Here are 21 point defects in crystals that contain potassium, each with its maximum shift of a host atom and outward shift of the neighbours as calculated with PBEsol in the unnamed code.

| crystal | crystal structure | defect | max. shift of a host atom (Å) | mean outward shift of neighbours (Å) |
|---|---|---|---|---|
| KHg2 | Imma | Hg vacancy, cell of 23 atoms | 0.12 | 0.02 |
| KMgP | P4/nmm | K vacancy, cell of 23 atoms | 0.16 | -0.06 |
| KBe2BO3F2 | R32 | B vacancy, cell of 35 atoms | 0.36 | 0.07 |
| KBiS2 | R-3m | Bi vacancy, cell of 27 atoms | 0.23 | 0.19 |
| K4Br3Cl | Im-3m | K vacancy, cell of 31 atoms | 0.24 | 0.11 |
| K2RhF6 | P-3m1 | K vacancy, cell of 26 atoms | 0.17 | 0.06 |
| K2O | antifluorite | O vacancy, cell of 47 atoms | 0.20 | 0.20 |
| KLiTa2O6 | R3 | Ta vacancy (site 1 of 2), cell of 29 atoms | 0.89 | 0.37 |
| K3TaO8 | I-42m | K vacancy (4-fold site), cell of 23 atoms | 0.13 | 0.03 |
| K4IrO4 | I4/m | Ir vacancy, cell of 35 atoms | 0.72 | 0.72 |
| KNbO3 | P4mm | K vacancy, cell of 29 atoms | 0.04 | 0.03 |
| KZn2BBr2O3 | R32 | B vacancy, cell of 35 atoms | 0.13 | 0.06 |
| KMo3Se3 | P6_3/m | K vacancy, cell of 27 atoms | 0.02 | 0.00 |
| K2TaNbO6 | P4/mmm | O vacancy (next to 2 Ta), cell of 39 atoms | 0.12 | 0.08 |
| K4BrCl3 | R-3m | Cl vacancy (site 2 of 2), +1% biaxial strain in the (0001) plane, cell of 31 atoms | 0.04 | 0.04 |
| KPd2O3 | R-3m | K vacancy, cell of 23 atoms | 0.07 | 0.05 |
| KCl | Immm | K vacancy, −1% biaxial strain in the (110) plane, cell of 31 atoms | 0.12 | 0.11 |
| KNaLi6Pb2O8 | P1 | Pb-on-Li antisite (site 6 of 6), cell of 36 atoms | 0.48 | 0.27 |
| Rb3KH2F2 | I4/mmm | F vacancy, cell of 31 atoms | 0.20 | 0.13 |
| K2CO3 | C2/c | O vacancy (site 2 of 2), cell of 35 atoms | 0.31 | -0.31 |
| K2ZrSb2S6 | P-3 | Sb vacancy, cell of 32 atoms | 0.54 | 0.27 |

- The largest maximum shift of a host atom belongs to the Ta vacancy in KLiTa2O6 (0.89 Å), the smallest maximum shift of a host atom to the K vacancy in KMo3Se3 (0.02 Å).
- Crystals with a larger outward shift of the neighbours tend to have a larger maximum shift of a host atom as well.
- Compare the O vacancy in K2TaNbO6 and the O vacancy in K2CO3. The outward shift of the neighbours is 0.08 Å for the O vacancy in K2TaNbO6 and -0.31 Å for the O vacancy in K2CO3, so the O vacancy in K2TaNbO6 has the larger outward shift of the neighbours. Still, its maximum shift of a host atom of 0.12 Å is smaller than the 0.31 Å of the O vacancy in K2CO3.